I ran MACE-MPA-0+D3(BJ) calculations in MACE 0.3.16 for 8 sheets that contain hafnium. The table gives the resulting mean nearest-neighbour distance and layer spacing for each of them.

| crystal | form | mean nearest-neighbour distance (Å) | layer spacing (Å) |
|---|---|---|---|
| HfSn3S8 | 3 layers | 2.562 | 5.691 |
| HfS2 | 3 layers | 2.537 | 5.729 |
| Hf2TiSe3S3 | 2 layers | 2.523 | 5.841 |
| HfSeS | 4 layers | 2.576 | 5.893 |
| HfCdCl6 | 3 layers | 2.486 | 5.918 |
| HfSe2 | 4 layers | 2.669 | 6.033 |
| ZrHf2Se6 | 4 layers | 2.671 | 6.054 |
| Zr3HfSe8 | 2 layers | 2.678 | 6.056 |

Of all entries, Zr3HfSe8 has the largest layer spacing, at 6.056 Å, and HfSn3S8 the smallest, at 5.691 Å. I see a tendency for layer spacing and mean nearest-neighbour distance to go up together, with some exceptions.

There are exceptions, such as HfCdCl6 and HfSn3S8: HfCdCl6 has the larger layer spacing (5.918 Å against 5.691 Å), yet its mean nearest-neighbour distance is smaller (2.486 Å against 2.562 Å). A mean layer spacing of 5.788 Å holds for the 4 crystals that contain sulfur, and one of 6.015 Å for all others.